**Values of formation energy and Young's modulus for crystals that contain selenium**

The following table covers 11 crystals that contain selenium. It shows their calculated formation energy and Young's modulus, obtained with rev-vdW-DF2 in Quantum ESPRESSO. The mean atomic mass is not a calculated result. It follows directly from the formula of each crystal.

```
crystal            formation energy (eV/atom)  mean atomic mass (u)  Young's modulus (GPa)
TiPtSe2S2 (Cm)                          -0.83                  77.5                     56
W3Se5S (Cm)                             -0.62                 108.7                     86
TiSe5 (Cmcm)                            -0.59                  73.8                     37
In2SeS (R3m)                            -0.56                  85.2                     38
Pb2TeSe (P4/mmm)                        -0.47                 155.2                     66
PtSnSe2S2 (Cm)                          -0.42                  89.3                     54
Ga2TeSe (R3m)                           -0.42                  86.5                     40
In2TeSe (R3m)                           -0.38                 109.1                     32
SiSe2 (CdI2 type)                       -0.36                  62.0                     63
Sb2TeSe2 (C2/m)                         -0.22                 105.8                     54
As2Te2Se (R-3m)                         -0.06                  96.8                     61
```

The Young's modulus is highest for W3Se5S (86 GPa) and lowest for In2TeSe (32 GPa). Put the mean atomic mass column next to the Young's modulus column and no pattern appears. In this set there is no clear link between them. W3Se5S and In2TeSe have nearly the same mean atomic mass, 108.7 u and 109.1 u. Their values of Young's modulus, however, differ clearly: 86 GPa against 32 GPa.